The following table gives the density of states near the Fermi level and volume per atom of 7 crystals of space group P3m1 that contain nitrogen. The values are results of PBE+D4 calculations carried out in CP2K. The mean atomic mass is fixed by the composition and is not an outcome of the calculations.

\begin{tabular}{lrrr}
\hline
crystal & DOS within 0.2 eV of the Fermi level (states/eV per atom) & mean atomic mass (u) & volume per atom (Å³) \\
\hline
AlInSbN & 0.2 & 69.39 & 21.6 \\
In2PN & 0.1 & 68.66 & 20.6 \\
Ga4As3N & 0.1 & 64.71 & 20.0 \\
InBSbN & 0.1 & 65.35 & 17.4 \\
AlIn2AsN2 & 0.2 & 59.93 & 17.2 \\
Ga2PN & 0.1 & 46.11 & 15.7 \\
BAsPN & 0.3 & 32.68 & 13.7 \\
\hline
\end{tabular}

Of the crystals in the table, AlInSbN has the largest volume per atom, at 21.6 Å³, and BAsPN the smallest, at 13.7 Å³. The mean atomic mass and the volume per atom broadly go together: crystals whose mean atomic mass is higher mostly have a larger volume per atom. A departure from this is found for InBSbN and Ga4As3N. Although the mean atomic mass of InBSbN is higher (65.35 u versus 64.71 u), its volume per atom is smaller (17.4 Å³ versus 20.0 Å³).